Calculated maximum zone-centre phonon frequency without LO shift and mean nearest-neighbour distance of crystals that contain tungsten

The table gives the maximum zone-centre phonon frequency without LO shift and mean nearest-neighbour distance calculated for 11 crystals that contain tungsten. The calculations were performed with UPET 0.3.1 at the PET-MAD-S 1.6 level.

| crystal | max. phonon at Γ, no LO shift (cm⁻¹) | mean nearest-neighbour distance (Å) |
|---|---|---|
| TiWO5 (Pmn2_1) | 993 | 1.7982 |
| MgWO4 (I4_1/amd) | 982 | 1.8200 |
| Li2TiWO6 (P4/m) | 887 | 1.9852 |
| Hf3W2C5 (I-4m2) | 723 | 2.0799 |
| HfWN2 (P-6) | 716 | 2.0933 |
| Na2TlWF6 (Fm-3m) | 467 | 2.3120 |
| TaW3Si8 (C2/m) | 434 | 2.6076 |
| W5S8 (C2/m) | 431 | 2.3950 |
| WMoSi2Ge2 (C2/m) | 372 | 2.6172 |
| W4BTe (I-4m2) | 261 | 2.5802 |
| TaW2Mo2 (Cm) | 228 | 2.7438 |

On the whole, crystals with a larger mean nearest-neighbour distance are found to have a lower maximum zone-centre phonon frequency without LO shift. Contrary to this tendency, TaW3Si8 has a larger mean nearest-neighbour distance than W5S8 (2.6076 Å against 2.3950 Å), while its maximum zone-centre phonon frequency without LO shift is higher (434 cm⁻¹ against 431 cm⁻¹). The mean nearest-neighbour distance ranges from 1.7982 Å for TiWO5 to 2.7438 Å for TaW2Mo2.